The table below lists the density, formation energy and volume per atom of 17 crystals that contain cobalt, all calculated with LDA in VASP.

```json
[
  {"crystal": "Cs2CoAsI (Ima2)", "density (g/cm³)": 5.2, "formation energy (eV/atom)": -0.54, "volume per atom (Å³)": 33.95},
  {"crystal": "CoAuPb4 (I422)", "density (g/cm³)": 13.5, "formation energy (eV/atom)": 0.13, "volume per atom (Å³)": 22.24},
  {"crystal": "Al10CoMo (R-3)", "density (g/cm³)": 4.0, "formation energy (eV/atom)": -0.15, "volume per atom (Å³)": 14.53},
  {"crystal": "Fe3CoPd8 (P2/m)", "density (g/cm³)": 11.2, "formation energy (eV/atom)": -0.01, "volume per atom (Å³)": 13.26},
  {"crystal": "CoWGe (P3_112)", "density (g/cm³)": 13.3, "formation energy (eV/atom)": 0.06, "volume per atom (Å³)": 13.08},
  {"crystal": "CoAs (NiAs type)", "density (g/cm³)": 8.6, "formation energy (eV/atom)": -0.39, "volume per atom (Å³)": 12.95},
  {"crystal": "CoPdSi2 (Pmc2_1)", "density (g/cm³)": 7.3, "formation energy (eV/atom)": -0.67, "volume per atom (Å³)": 12.67},
  {"crystal": "Nb3Co7Mo3 (R3m)", "density (g/cm³)": 10.1, "formation energy (eV/atom)": -0.21, "volume per atom (Å³)": 12.42},
  {"crystal": "CoPdRu2Si2 (P-6m2)", "density (g/cm³)": 9.5, "formation energy (eV/atom)": -0.32, "volume per atom (Å³)": 12.38},
  {"crystal": "CoCuW (P3_112)", "density (g/cm³)": 14.1, "formation energy (eV/atom)": 0.17, "volume per atom (Å³)": 12.07},
  {"crystal": "CoNiSiGe (Pmn2_1)", "density (g/cm³)": 7.6, "formation energy (eV/atom)": -0.51, "volume per atom (Å³)": 11.97},
  {"crystal": "CoGe (P2_13)", "density (g/cm³)": 9.4, "formation energy (eV/atom)": -0.34, "volume per atom (Å³)": 11.63},
  {"crystal": "Mn4Co3IrSi4 (Pm)", "density (g/cm³)": 8.5, "formation energy (eV/atom)": -0.42, "volume per atom (Å³)": 11.44},
  {"crystal": "Co4Cu3Ag (P-6m2)", "density (g/cm³)": 9.9, "formation energy (eV/atom)": 0.27, "volume per atom (Å³)": 11.17},
  {"crystal": "CoCu3 (Cmmm)", "density (g/cm³)": 9.6, "formation energy (eV/atom)": 0.12, "volume per atom (Å³)": 10.75},
  {"crystal": "CoNiB2 (Amm2)", "density (g/cm³)": 7.7, "formation energy (eV/atom)": -0.40, "volume per atom (Å³)": 7.54},
  {"crystal": "FeCoNi2B4 (Pm)", "density (g/cm³)": 7.6, "formation energy (eV/atom)": -0.45, "volume per atom (Å³)": 7.53}
]
```

- CoCuW has the highest density in the table, at 14.1 g/cm³, and Al10CoMo the lowest, at 4.0 g/cm³.
- The density generally follows the formation energy. Crystals with a higher formation energy mostly show a higher density, even if not all of them do.
- Not every crystal fits. Al10CoMo has a formation energy of −0.15 eV/atom and Mn4Co3IrSi4 one of −0.42 eV/atom, so the formation energy of Al10CoMo is higher. Yet the density of Al10CoMo is lower: 4.0 g/cm³ against 8.5 g/cm³.